**Table of band gap and formation energy for crystals of space group R-3**

Listed are 9 crystals of space group R-3 with their band gap and formation energy, as calculated by r2SCAN in GPAW 26.7.0. The mean atomic mass follows directly from the formula of each crystal and is not a calculated result.

```
crystal	band gap (eV)	mean atomic mass (u)	formation energy (eV/atom)
Al10CuW	0.000	43.1	-0.014
NbAl10Mo	0.000	38.2	-0.273
Ni3PtAs8	0.000	80.9	-0.342
La3Pd2	0.000	125.9	-0.680
LaSn2BiO6	1.569	68.1	-1.700
MgSnB2O6	4.786	26.1	-2.516
BaSnB2O6	4.638	37.4	-2.603
SrSnB2O6	4.709	32.4	-2.624
CaSnB2O6	4.821	27.6	-2.630
```

Crystals with a higher formation energy tend to have a smaller band gap, though not without exceptions. The tendency does not hold for MgSnB2O6 compared with BaSnB2O6. With formation energy values of -2.516 eV/atom and -2.603 eV/atom, their band gaps are 4.786 eV and 4.638 eV, so the band gap of MgSnB2O6 is larger. The series MgSnB2O6 -2.516 eV/atom, CaSnB2O6 -2.630 eV/atom, SrSnB2O6 -2.624 eV/atom, BaSnB2O6 -2.603 eV/atom, in which one element is exchanged down its group, shows the formation energy rising at some steps and falling at others. The formation energy is highest for Al10CuW, with -0.014 eV/atom, and lowest for CaSnB2O6, with -2.630 eV/atom.